Below are 11 crystals that contain gallium. The columns give their elastic constant C11, elastic constant C44 and Young's modulus. These values come from PET-MAD-S 1.6 calculations in UPET 0.3.1.

| crystal | structure | C11 (GPa) | C44 (GPa) | Young's modulus (GPa) |
|---|---|---|---|---|
| YGa2N3 | P-3m1 | 380.7 | 92.40 | 247.86 |
| Ga3Pd4Si | R3 | 196.8 | 50.04 | 130.76 |
| Al2GaAsN2 | I-4m2 | 196.3 | 101.74 | 169.32 |
| GaInB2Sb2P2 | P3m1 | 159.5 | 33.21 | 123.50 |
| Al2GaP3 | P3m1 | 153.2 | 42.11 | 119.70 |
| Al4GaP5 | I-4 | 133.5 | 62.66 | 119.72 |
| Al2GaAs3 | P3m1 | 128.0 | 35.30 | 100.08 |
| Ga2Au | antifluorite | 102.2 | 27.59 | 52.91 |
| GaIn2Sb2P | P3m1 | 85.4 | 23.04 | 64.00 |
| AlGaAg2S4 | I-4 | 84.3 | 26.61 | 55.33 |
| AlGaAg2Se4 | I-4 | 72.5 | 23.22 | 48.23 |

The elastic constant C44 mostly grows with the Young's modulus. A few crystals may break this pattern. Compare GaInB2Sb2P2 with Al2GaP3. The Young's modulus is higher for GaInB2Sb2P2, at 123.50 GPa against 119.70 GPa. The elastic constant C44 of GaInB2Sb2P2, 33.21 GPa, is nevertheless lower than that of Al2GaP3, 42.11 GPa. Of all crystals here, Al2GaAsN2 has the highest elastic constant C44. Its value is 101.74 GPa. The lowest elastic constant C44 is that of GaIn2Sb2P, at 23.04 GPa.